Calculated surface energy and mean nearest-neighbour distance of films with (001) faces

Listed here are 7 films with (001) faces together with their surface energy and mean nearest-neighbour distance. The calculations used r2SCAN+rVV10 as implemented in VASP.

```
crystal       crystal structure    film  surface energy (J/m²)  mean nearest-neighbour distance (Å)
BaO2(001)                I4/mmm  13.7 Å                    0.5                               1.8917
AgW2(001)                  Fmmm   6.9 Å                    4.4                               2.6965
ReW2(001)                  Fmmm  19.9 Å                    4.0                               2.6721
In(001)                     bcc  11.2 Å                    0.6                               3.1896
W2MoSi6(001)               C222  13.2 Å                    2.4                               2.4978
AlN(001)              rock salt  18.2 Å                    1.8                               2.0097
YSb(001)              rock salt  12.2 Å                    0.7                               3.0560
```

In this table, surface energy and mean nearest-neighbour distance show no clear relation. The surface energy is highest for AgW2(001) and lowest for BaO2(001), at 4.4 J/m² and 0.5 J/m² respectively.